This table contains 8 crystals of two elements. Their densities of states near the Fermi level were not taken from experiment but calculated with LAK in VASP. Relaxed structures from PBEsol served as input for the calculations reported here. The column for the mean atomic mass is derived from the chemical formula of each crystal.

```
crystal,structure,DOS within 0.2 eV of the Fermi level (states/eV per atom),mean atomic mass (u)
SiGe2,I4/mmm,0.37,57.8
NiCu,R-3m,0.78,61.1
Nb2B,I4/mcm,0.49,65.5
Sn7C,P-43m,0.22,105.4
PdSn,Pnma,0.22,112.6
Ta2Ni,I4/mcm,0.78,140.2
NbW4,R-3m,0.35,165.7
HfAu2,I4/mmm,0.45,190.8
```

When the crystals are ordered by density of states near the Fermi level, the values of the mean atomic mass show no clear trend.